### Calculated volume per atom and density for crystals of space group P6_3/mmc

Here you find 9 crystals of space group P6_3/mmc, each with its volume per atom and density. These numbers come from PET-OMat-S calculations run in UPET.

```
crystal  volume per atom (Å³)  density (g/cm³)
SnO2                   29.433             2.83
La2Ru2I                29.128             6.92
TiO2                   24.795             1.78
TaPbS2                 22.279             8.43
LiAg3                  17.095             8.03
CdO                    16.076             6.63
Pd                     15.355            11.51
Ni2Ge                  11.847             8.88
Co3Mo                  11.436             9.90
```

The volume per atom is largest for SnO2 (29.433 Å³) and smallest for Co3Mo (11.436 Å³). In most cases, the crystal with the larger volume per atom has the lower density. TaPbS2 and CdO go against this tendency. With a volume per atom of 22.279 Å³, TaPbS2 is above CdO (16.076 Å³), while the density of TaPbS2, 8.43 g/cm³, is higher than that of CdO, 6.63 g/cm³. Why is TaPbS2 the denser one when its volume per atom is larger? Because the mean atomic mass of TaPbS2 is 113.07 u, compared with 64.20 u for CdO, and this difference outweighs the difference in volume. The volume per atom is almost equal for SnO2 (29.433 Å³) and La2Ru2I (29.128 Å³). Their density differs clearly, with 2.83 g/cm³ against 6.92 g/cm³.